**Calculated elastic constant C44, shear modulus and maximum zone-centre phonon frequency without LO shift of crystals that contain germanium**

Using CP2K 2026.2 with LDA, we computed elastic constant C44, shear modulus and maximum zone-centre phonon frequency without LO shift for 9 crystals that contain germanium. The values follow.

| crystal | C44 (GPa) | shear modulus (GPa) | max. phonon at Γ, no LO shift (cm⁻¹) |
|---|---|---|---|
| Ge3Te2S (I4/mmm) | 27.1 | 44.3 | 169.41 |
| La2GeBr2 (R-3m) | 10.8 | 15.9 | 186.26 |
| NiGe2 (fluorite) | 36.5 | 35.3 | 206.28 |
| ZnGeSb2 (I-42d) | 39.1 | 30.9 | 228.98 |
| Al2GeSe (I-42d) | 43.5 | 34.2 | 391.61 |
| SiGe9 (R3m) | 51.6 | 57.2 | 399.33 |
| Si3Ge (P3m1) | 49.9 | 63.3 | 500.26 |
| Si3Ge (R-3m) | 57.5 | 63.3 | 526.01 |
| SiGePbC (P3m1) | 43.4 | 59.9 | 709.93 |

- Broadly, a crystal with a higher maximum zone-centre phonon frequency without LO shift also has a higher shear modulus.
- An exception: ZnGeSb2 has the higher maximum zone-centre phonon frequency without LO shift (228.98 cm⁻¹ against 169.41 cm⁻¹ for Ge3Te2S) but a lower shear modulus (30.9 GPa against 44.3 GPa).
- Crystals that contain silicon (4 in all) average 60.9 GPa in shear modulus, against 32.1 GPa for the remaining ones.